The table gives calculated values for 13 crystals of space group R3. It shows the transverse speed of sound, Young's modulus and mean nearest-neighbour distance. We used PET-OMat-S in UPET 0.3.1 for all of them.

| crystal | transverse speed of sound (km/s) | Young's modulus (GPa) | mean nearest-neighbour distance (Å) |
|---|---|---|---|
| Ge7C5 | 4.2 | 233.27 | 1.86 |
| Zr3Ge3N8 | 3.1 | 135.89 | 1.91 |
| Li2WSnO6 | 3.7 | 215.88 | 1.97 |
| HfTi2MnO6 | 3.2 | 171.82 | 2.03 |
| Sc2FeBiO6 | 3.2 | 164.24 | 2.08 |
| In8AsN7 | 2.6 | 119.25 | 2.21 |
| MnFeCo6Si8 | 4.2 | 293.37 | 2.29 |
| Co6NiPdSi8 | 3.7 | 243.38 | 2.33 |
| Sc3AlGa4S12 | 2.2 | 48.19 | 2.41 |
| ScAl3Ga4S12 | 3.0 | 86.51 | 2.41 |
| Al9CoNi5 | 4.1 | 203.06 | 2.43 |
| Pt4Bi5P3 | 1.7 | 98.01 | 2.56 |
| In7As6P | 2.3 | 67.81 | 2.65 |

The transverse speed of sound and the Young's modulus tend to rise together. A crystal with a higher transverse speed of sound usually has a higher Young's modulus too. An exception is In7As6P. Its transverse speed of sound is higher than that of Pt4Bi5P3, at 2.3 km/s against 1.7 km/s. Its Young's modulus is lower, though, at 67.81 GPa against 98.01 GPa. 3 crystals in the table contain cobalt. Their mean Young's modulus is 246.60 GPa. The other crystals have a mean Young's modulus of 134.09 GPa.